**Calculated maximum gap near the Fermi level and outward shift of the neighbours, point defects in crystals that contain oxygen**

This table holds maximum gap near the Fermi level and outward shift of the neighbours of 12 point defects in crystals that contain oxygen. None of it is measured. I calculated everything with PBEsol in the unnamed code.

```
crystal     crystal structure                                                                     defect  max. gap near the Fermi level (eV)  mean outward shift of neighbours (Å)
Zn3CdO4                  P3m1                                        Zn-on-Cd antisite, cell of 32 atoms                                 0.3                                -0.169
ScGaCu2O4               P-3m1                                        Ga-on-Sc antisite, cell of 32 atoms                                 1.0                                -0.071
AlGaO3                   C2/m                        O vacancy (next to 1 Al and 3 Ga), cell of 29 atoms                                 2.6                                -0.053
Mg2ZnO3                 P-3m1                        O vacancy (next to 3 Mg and 3 Zn), cell of 23 atoms                                 1.9                                -0.040
Sr2GaSbO6                I4/m                                  O vacancy (4-fold site), cell of 39 atoms                                 1.5                                -0.001
CeSO                     P3m1                                  S vacancy (site 3 of 3), cell of 35 atoms                                 0.4                                 0.080
Li2VAlO4                 Pmmn                                               Li vacancy, cell of 31 atoms                                 2.3                                 0.083
Sr2HfTiO6                I4/m                                               Sr vacancy, cell of 39 atoms                                 2.9                                 0.112
AlPO4                     I-4  P-on-Al antisite, −1% biaxial strain in the (001) plane, cell of 48 atoms                                 2.9                                 0.153
HfTiO4                     Pc                                               Ti vacancy, cell of 23 atoms                                 2.4                                 0.222
LuGaO3                   C2/m                                               Lu vacancy, cell of 29 atoms                                 2.7                                 0.255
Na3LiAl4O8                 C2                                 Al vacancy (site 1 of 3), cell of 31 atoms                                 3.6                                 0.414
```

Crystals with a larger maximum gap near the Fermi level mostly have a larger outward shift of the neighbours too. One exception: the O vacancy in AlGaO3 has a larger maximum gap near the Fermi level than the S vacancy in CeSO, 2.6 eV against 0.4 eV, but its outward shift of the neighbours is smaller, -0.053 Å against 0.080 Å. The Sr vacancy in Sr2HfTiO6 and the Ti vacancy in HfTiO4 break the tendency too. The Sr vacancy in Sr2HfTiO6 has the larger maximum gap near the Fermi level (2.9 eV against 2.4 eV), yet its outward shift of the neighbours is smaller (0.112 Å against 0.222 Å). Of all entries, the Al vacancy in Na3LiAl4O8 has the largest outward shift of the neighbours (0.414 Å) and the Zn-on-Cd antisite in Zn3CdO4 the smallest (-0.169 Å).